**A table of change in volume per atom and distance to the site's neighbours for mercury-doped crystals**

For 8 mercury-doped crystals, the table gives the change in volume per atom and distance to the site's neighbours. These are calculated values, obtained with LDA in Quantum ESPRESSO.

| crystal | crystal structure | defect | change in volume (%) | mean distance to neighbours (Å) |
|---|---|---|---|---|
| In | fcc | Hg-doped, cell of 27 atoms | −0.3 | 3.2421 |
| ZnAlInS4 | I-4 | Hg-doped, cell of 35 atoms | −0.3 | 2.4937 |
| Cd6TeSe5 | R3 | Hg-doped, cell of 24 atoms | 0.2 | 2.6691 |
| Sc3InN4 | Cmmm | Hg-doped, cell of 32 atoms | 0.7 | 2.3662 |
| MgS | P6_3mc | Hg-doped, cell of 32 atoms | 0.7 | 2.5150 |
| AlGaIn2As4 | R3m | Hg-doped, cell of 32 atoms | 0.9 | 2.5753 |
| Ga6As5P | P3m1 | Hg-doped, cell of 36 atoms | 1.0 | 2.5215 |
| NaCNO | R3m | Hg-doped, cell of 32 atoms | 3.8 | 2.6183 |

Sorting the crystals by distance to the site's neighbours does not put them in any recognizable order of change in volume per atom. In this table, Hg-doped In has the largest distance to the site's neighbours, at 3.2421 Å, and Hg-doped Sc3InN4 the smallest, at 2.3662 Å.